This table gives the maximum atomic spin moment and gap between filled and empty levels of 9 point defects in crystals that contain gold. The values are results of calculations with r2SCAN in VASP.

| crystal | crystal structure | defect | max. spin moment of an atom (μB) | gap between filled and empty levels (eV) |
|---|---|---|---|---|
| KAuS | Cmcm | Bi-doped, cell of 24 atoms | 0.33 | 0.59 |
| NbAu3Te4 | P-43m | Cd-doped, cell of 32 atoms | 0.39 | 0.15 |
| Y3Au3Sb4 | I-43d | Sb vacancy, cell of 39 atoms | 0.05 | 0.00 |
| Cs2AgAuCl6 | I4/mmm | Se-doped, cell of 30 atoms | 0.51 | 0.51 |
| YAuO2 | P6_3/mmc | Y vacancy, cell of 31 atoms | 0.26 | 0.00 |
| KAuCl4 | P2_1/c | Au vacancy (site 2 of 2), cell of 23 atoms | 0.39 | 0.40 |
| SrAu2O4 | I4_1/a | Rb-doped, cell of 28 atoms | 0.07 | 0.00 |
| K3AuGe4 | Pmmn | Au-on-Ge antisite (site 2 of 2), cell of 32 atoms | 0.11 | 0.00 |
| CsAuTe | Pmma | Sb-doped, −2.4% biaxial strain in the (001) plane, cell of 24 atoms | 0.29 | 0.23 |

On the whole, the maximum atomic spin moment is larger where the gap between filled and empty levels is larger. This is a tendency, not a law. Not every pair follows this. Bi-doped KAuS has a gap between filled and empty levels of 0.59 eV, and Cd-doped NbAu3Te4 one of 0.15 eV. The maximum atomic spin moment of Bi-doped KAuS is smaller, however, at 0.33 μB compared with 0.39 μB.